# Computed effective hole mass and band gap for crystals of 5 elements

For 10 crystals of 5 elements, the effective hole mass and band gap given below were obtained from LDA calculations carried out in CP2K. All values refer to crystal structures that had been relaxed with PBE in an earlier step.

```
crystal             hole mass (mₑ)  band gap (eV)
Tl2SnPbICl5 (Pmmm)           0.121            0.9
K2SnPbICl5 (Pmmm)            0.122            0.9
AlGa3In3BN8 (Cm)             0.323            0.7
YSc2Al2GaN6 (C2)             0.566            1.1
Y2Sc2AlIn3N8 (P2)            0.637            1.0
CaLaTlMoO6 (F-43m)           1.041            1.5
LaZnTlMoO6 (F-43m)           1.093            1.4
LaTlCdMoO6 (F-43m)           1.216            1.9
Sc2AlIn2BN6 (Cm)             1.268            1.3
Mg4Ti2SiGeO12 (R3)           1.627            3.2
```

Band gap and effective hole mass are positively correlated in this set: crystals whose band gap is larger mostly have a larger effective hole mass. This does not apply to every pair. CaLaTlMoO6 has a larger band gap than Sc2AlIn2BN6 (1.5 eV and 1.3 eV) and nevertheless a smaller effective hole mass (1.041 mₑ and 1.268 mₑ). Among the entries, 4 crystals contain oxygen. Their mean band gap is 2.0 eV, against 1.0 eV for the rest of the table. Among these crystals, Mg4Ti2SiGeO12 has the largest band gap (3.2 eV) and AlGa3In3BN8 the smallest band gap (0.7 eV).